Minimum optical phonon frequency, density, volume per atom and bulk modulus for a set of crystals of space group P-4m2

For 8 crystals of space group P-4m2, the table shows the minimum optical phonon frequency, density, volume per atom and bulk modulus. These were obtained from PBEsol calculations in GPAW.

| crystal | min. optical phonon at Γ (cm⁻¹) | density (g/cm³) | volume per atom (Å³) | bulk modulus (GPa) |
|---|---|---|---|---|
| Si2GeC | 133.34 | 3.89 | 15.0 | 123 |
| AlBP2 | 178.40 | 2.63 | 15.7 | 116 |
| AlInP2 | 97.10 | 3.72 | 22.7 | 77 |
| Mg2SeS | 96.42 | 2.73 | 24.3 | 53 |
| SiGeSn2 | 55.14 | 5.07 | 27.7 | 57 |
| HgCdSe2 | 27.83 | 6.85 | 28.5 | 52 |
| Hg2TeS | 19.60 | 7.80 | 29.9 | 49 |
| Hg2TeSe | 18.44 | 7.96 | 31.7 | 46 |

Most crystals with a larger volume per atom have a lower minimum optical phonon frequency. The rule is not strict. AlBP2 does not fit the pattern when set beside Si2GeC. Its volume per atom is larger (15.7 Å³ against 15.0 Å³). Its minimum optical phonon frequency is higher (178.40 cm⁻¹ against 133.34 cm⁻¹). The volume per atom averages 30.0 Å³ over the 3 crystals that contain mercury. Over the rest it averages 21.1 Å³.